## Table of point defects in crystals that contain zinc with change in volume per atom, maximum gap near the Fermi level and distance to the site's neighbours

We tabulate the change in volume per atom, maximum gap near the Fermi level and distance to the site's neighbours for 10 point defects in crystals that contain zinc. Every entry was calculated. The method is r2SCAN, and the program is the unnamed code.

<table>
<tr><th>crystal</th><th>crystal structure</th><th>defect</th><th>change in volume (%)</th><th>max. gap near the Fermi level (eV)</th><th>mean distance to neighbours (Å)</th></tr>
<tr><td>MgZnO2</td><td>R-3m</td><td>F-doped, cell of 28 atoms</td><td>3.1</td><td>3.0</td><td>2.25</td></tr>
<tr><td>ZnSiP2</td><td>I-42d</td><td>Sn-doped, cell of 32 atoms</td><td>2.3</td><td>1.6</td><td>2.47</td></tr>
<tr><td>MgZnCd2S4</td><td>Pm</td><td>6.25% Cl</td><td>1.8</td><td>2.1</td><td>2.68</td></tr>
<tr><td>ZnTe</td><td>P6_422</td><td>Cd-doped, cell of 24 atoms</td><td>1.7</td><td>0.9</td><td>2.83</td></tr>
<tr><td>ZnS</td><td>zinc blende</td><td>Se-doped, cell of 54 atoms</td><td>1.4</td><td>1.5</td><td>2.63</td></tr>
<tr><td>ZnCdTeSe</td><td>Cm</td><td>8.33% Al</td><td>0.9</td><td>0.7</td><td>2.59</td></tr>
<tr><td>ZnGeAs2</td><td>I-42d</td><td>Nb-doped, cell of 40 atoms</td><td>0.7</td><td>0.6</td><td>2.50</td></tr>
<tr><td>Zn2Si2As3P</td><td>C2</td><td>Ga-doped, cell of 48 atoms</td><td>0.4</td><td>1.4</td><td>2.41</td></tr>
<tr><td>MgZn4Te5</td><td>R3m</td><td>Sb-doped, cell of 30 atoms</td><td>-0.2</td><td>1.5</td><td>2.60</td></tr>
<tr><td>Cu2ZnSnS4</td><td>I-42m</td><td>Mn-doped, cell of 32 atoms</td><td>-1.4</td><td>0.2</td><td>2.33</td></tr>
</table>

The change in volume per atom mostly grows with the maximum gap near the Fermi level. A few crystals may break this pattern. An exception: Sb-doped MgZn4Te5 has a maximum gap near the Fermi level of 1.5 eV, above the 0.7 eV of ZnCdTeSe with 8.33% Al. Its change in volume per atom, -0.2 %, is smaller than the 0.9 % of ZnCdTeSe with 8.33% Al.